Calculated mean nearest-neighbour distance and formation energy of crystals that contain lanthanum

For 13 crystals that contain lanthanum, the mean nearest-neighbour distance and formation energy were calculated with SevenNet-l3i5+D3(BJ). The calculations were performed with SevenNet 0.13.0, and the results are collected in the table. The mean atomic mass is given for reference and is derived from the chemical formula alone.

```
crystal	structure	mean nearest-neighbour distance (Å)	mean atomic mass (u)	formation energy (eV/atom)
LaLu2YO6	Pm	2.2319	67.4	-3.6070
La5YO9	R3	2.3705	61.8	-3.5243
BaLa2HfO6	P2_1/c	2.1922	69.0	-3.3771
LaMgScO4	Aem2	2.0242	38.9	-3.1871
Na2La2Ti3O10	I4/mmm	2.0072	36.9	-3.0880
LaMg2TaO6	C2/m	2.0116	46.4	-2.8922
Ba2LaSbO6	Fm-3m	2.2541	63.1	-2.7247
SrLa2SnO6	R32	2.1600	58.0	-2.6253
La2Y2N3F3	Pm	2.3413	55.5	-2.6193
Cs2NaLaBr2Cl4	I4/mmm	2.9910	72.9	-2.2336
Cs2NaLaBr4Cl2	I4/mmm	3.0338	81.8	-2.1617
Cs2NaLaBr6	Fm-3m	3.1114	90.7	-2.0897
La2ScAlS6	P4/mmm	2.5164	54.2	-1.7581
```

The largest mean nearest-neighbour distance in the table is found for Cs2NaLaBr6, at 3.1114 Å, and the smallest for Na2La2Ti3O10, at 2.0072 Å. The mean atomic masses and mean nearest-neighbour distances in the table are broadly correlated: crystals with a higher mean atomic mass mostly show a larger mean nearest-neighbour distance. This trend is not followed by BaLa2HfO6 and La2ScAlS6. For BaLa2HfO6, the mean atomic mass is 69.0 u and the mean nearest-neighbour distance is 2.1922 Å, while for La2ScAlS6 they are 54.2 u and 2.5164 Å. Thus the mean atomic mass of BaLa2HfO6 is higher, but its mean nearest-neighbour distance is smaller.